This table lists the Poisson's ratio, shear modulus, formation energy and elastic constant C13 of 9 crystals of space group P4mm. We calculate all values with PET-OMat-S in UPET 0.3.1.

| crystal | Poisson's ratio | shear modulus (GPa) | formation energy (eV/atom) | C13 (GPa) |
|---|---|---|---|---|
| Mn3Cd2Ni3C2 | 0.29 | 63 | 0.01 | 78.2 |
| FeCoNi2 | 0.32 | 73 | -0.02 | 138.5 |
| Fe7CoNi5Pt | 0.22 | 91 | -0.05 | 100.7 |
| MnZnAlCu | 0.29 | 57 | -0.16 | 103.0 |
| TiVMnNi | 0.36 | 57 | -0.27 | 147.1 |
| Co2NiPtSi2Ge2 | 0.35 | 56 | -0.29 | 125.6 |
| PdPtSiGe | 0.36 | 43 | -0.43 | 113.6 |
| Al3CoAgPt | 0.38 | 35 | -0.53 | 116.0 |
| Al3NiCuPt | 0.37 | 42 | -0.60 | 135.5 |

As a rule, though not without exceptions, the formation energy is higher where the shear modulus is higher. Compare Fe7CoNi5Pt with Mn3Cd2Ni3C2: Fe7CoNi5Pt has a higher shear modulus (91 GPa against 63 GPa), and still its formation energy is lower (-0.05 eV/atom against 0.01 eV/atom).